Calculated density, mean nearest-neighbour distance and band gap of crystals of space group P-1

This exercise uses calculated data for 12 crystals of space group P-1. The table gives density, mean nearest-neighbour distance and band gap, obtained with PBE in VASP. The mean atomic mass is not a calculated result. It follows directly from the chemical formula.

```
crystal	density (g/cm³)	mean nearest-neighbour distance (Å)	band gap (eV)	mean atomic mass (u)
Mg2B2O5	2.83	1.5150	5.108	16.7
Sc2Al3GaN6	4.58	2.0716	1.346	27.1
CaV4CuO12	3.30	1.7635	0.719	27.7
Li3AlMo2As2O14	3.99	1.8001	2.825	27.9
Li3GaMo2As2O14	4.18	1.8011	2.850	29.8
LiMn2CuO4	4.23	1.8458	0.280	30.5
Li3InMo2As2O14	4.24	1.8054	2.857	31.9
ZrTi2GeO8	4.86	1.9517	1.431	32.3
AlCu	5.32	2.4704	0.000	45.3
ScAlBr2Cl4	3.10	2.4191	2.073	46.7
Na4Ta3SbO12	6.54	2.0796	2.682	47.4
ZnHgPt2F12	6.43	1.9963	1.703	55.3
```

There is a general trend between the mean nearest-neighbour distance and the mean atomic mass. It is not strict, but a larger mean nearest-neighbour distance mostly means a higher mean atomic mass. An exception to the trend: Sc2Al3GaN6 has a larger mean nearest-neighbour distance than Li3InMo2As2O14 (2.0716 Å against 1.8054 Å), but a lower mean atomic mass (27.1 u against 31.9 u). Look at the column for the mean nearest-neighbour distance. Its largest entry, 2.4704 Å, is that of AlCu. Its smallest entry, 1.5150 Å, is that of Mg2B2O5. Look at Li3AlMo2As2O14 1.8001 Å, Li3GaMo2As2O14 1.8011 Å, Li3InMo2As2O14 1.8054 Å. The crystals differ only in one element, which descends its group. The mean nearest-neighbour distance increases throughout. The volumes here come from PBE, which usually makes them slightly larger than measured. The densities are then slightly too low.